Using VASP with r2SCAN, we calculated the effective electron mass, minimum direct gap and mean nearest-neighbour distance of 18 crystals that contain cadmium. The table summarizes the values. No calculation was needed for the mean atomic mass, since it follows from the formula.

| crystal | electron mass (mₑ) | mean atomic mass (u) | minimum direct gap (eV) | mean nearest-neighbour distance (Å) |
|---|---|---|---|---|
| Cd4HgSe5 (P6_3mc) | 0.061 | 104.51 | 0.532 | 2.6613 |
| ZnCd2Te2Se (I-4m2) | 0.095 | 104.06 | 1.073 | 2.6704 |
| MgZnCd3Te4Se (C222) | 0.126 | 101.63 | 1.445 | 2.6992 |
| Mg2Cd3Hg3Se8 (P222) | 0.089 | 101.21 | 0.829 | 2.6103 |
| ZnCd2HgSe4 (P3m1) | 0.064 | 100.83 | 0.538 | 2.5855 |
| CdSe (wurtzite) | 0.097 | 95.69 | 1.088 | 2.6573 |
| ZnCd7Se8 (P3m1) | 0.100 | 92.75 | 1.094 | 2.6178 |
| Cd2PbS3 (P-3m1) | 0.237 | 88.03 | 1.713 | 2.7788 |
| MgCd2Hg3S6 (P3m1) | 0.088 | 86.94 | 0.586 | 2.5296 |
| ZnCd2HgS4 (Pm) | 0.123 | 77.38 | 1.174 | 2.4434 |
| Zn3CdSe3S (R3m) | 0.133 | 72.19 | 1.683 | 2.4211 |
| MgZnCd2S4 (R3m) | 0.196 | 55.34 | 2.075 | 2.4289 |
| ScCdS2Cl (P2/m) | 0.343 | 51.39 | 1.647 | 2.5633 |
| MgCdO2 (P4/nmm) | 0.264 | 42.18 | 2.038 | 2.1142 |
| Al2CdS4 (I-4) | 0.286 | 42.09 | 3.460 | 2.2973 |
| Mg2In2CdSiO8 (Cm) | 0.298 | 39.05 | 1.999 | 1.9270 |
| Be4CdS5 (R3m) | 0.708 | 30.88 | 2.301 | 2.1359 |
| Li4CdP2 (R-3m) | 0.505 | 28.87 | 1.741 | 2.4843 |

The mean nearest-neighbour distance and the mean atomic mass mostly move in the same direction. A crystal with a larger mean nearest-neighbour distance usually also has a higher mean atomic mass. Comparing Cd2PbS3 with Mg2Cd3Hg3Se8 shows an exception. The mean nearest-neighbour distance of Cd2PbS3 is larger (2.7788 Å against 2.6103 Å), while its mean atomic mass is lower (88.03 u against 101.21 u).